### Computed values of density of states near the Fermi level and outward shift of the neighbours for point defects in crystals that contain antimony

For 15 point defects in crystals that contain antimony, the density of states near the Fermi level and outward shift of the neighbours were calculated with r2SCAN in the unnamed code, and the results are collected in the following table.

\begin{tabular}{lrrrr}
\hline
crystal & crystal structure & defect & DOS within 0.4 eV of the Fermi level (states/eV per atom) & mean outward shift of neighbours (Å) \\
\hline
Al3GaSbN3 & – & Al vacancy (site 3 of 3), sheet, cell of 31 atoms & 0.265 & 0.20 \\
ThSbTe & P4/nmm & Te-on-Th antisite, cell of 24 atoms & 0.402 & 0.08 \\
La5Sb3 & P6\_3/mcm & Sb vacancy, cell of 31 atoms & 1.026 & 0.03 \\
ScPd6Sb & P4/mmm & Sc vacancy, cell of 31 atoms & 0.487 & -0.01 \\
LaPd2Sb2 & P4/nmm & Sb vacancy (4-fold site), cell of 29 atoms & 0.430 & -0.01 \\
La2SbTe3 & P4/nmm & Sb-on-Te antisite (site 2 of 3), cell of 24 atoms & 0.306 & -0.01 \\
PtSb2 & Pa-3 & Sb vacancy, cell of 23 atoms & 0.249 & -0.02 \\
Cu3SbSe4 & Pmn2\_1 & Cu vacancy (site 2 of 2), cell of 31 atoms & 0.338 & -0.07 \\
Y8SbAs3Te4 & R-3m & Te vacancy (site 1 of 2), cell of 31 atoms & 0.394 & -0.11 \\
In2Ni9Sb & P4/mmm & In vacancy, cell of 47 atoms & 0.753 & -0.12 \\
Ga6InSb5As2 & R3m & As-on-Sb antisite (site 2 of 5), cell of 42 atoms & 0.041 & -0.14 \\
GaAlSb2 & C2/m & Ga-on-Sb antisite, cell of 32 atoms & 0.365 & -0.17 \\
Cu3SbTe4 & I-42m & Cu-on-Sb antisite, cell of 40 atoms & 0.445 & -0.26 \\
GaIn2Sb3 & P3m1 & In vacancy (site 1 of 2), cell of 23 atoms & 0.338 & -0.34 \\
AlGaSbP & R3m & Al vacancy, −2.25\% biaxial strain in the (0001) plane, cell of 27 atoms & 0.136 & -0.35 \\
\hline
\end{tabular}

The density of states near the Fermi level and the outward shift of the neighbours do not appear to be related in any clear way for the crystals listed here. The 5 crystals that contain gallium have a mean density of states near the Fermi level of 0.229 states/eV per atom, while the mean for the remaining crystals is 0.483 states/eV per atom.